**Crystals that contain barium: mean nearest-neighbour distance, band gap, density and formation energy**

This brief covers 7 crystals that contain barium. Their mean nearest-neighbour distance, band gap, density and formation energy, as listed in the table, were calculated with r2SCAN in VASP 6.6.1.

| crystal | mean nearest-neighbour distance (Å) | band gap (eV) | density (g/cm³) | formation energy (eV/atom) |
|---|---|---|---|---|
| Ba2ScNbO6 (Fm-3m) | 2.20 | 3.2 | 6.03 | −3.47 |
| BaSrHfTiO6 (Pmmm) | 2.16 | 2.8 | 6.86 | −3.59 |
| BaSrHfSnO6 (P4/mmm) | 2.22 | 2.6 | 7.35 | −3.12 |
| Ba2LuCu3O6 (P4/mmm) | 2.07 | 0.0 | 6.99 | −2.14 |
| BaBiO3 (cubic perovskite) | 2.37 | 0.0 | 7.80 | −2.01 |
| Ba3Nb2SnO9 (P4/mmm) | 2.22 | 0.0 | 6.84 | −2.94 |
| BaNa2IN (P4/mmm) | 2.74 | 0.0 | 4.01 | −0.71 |

The density and the band gap of these crystals do not appear to be related in any systematic way. Among the crystals listed, BaBiO3 has the highest density (7.80 g/cm³) and BaNa2IN the lowest (4.01 g/cm³).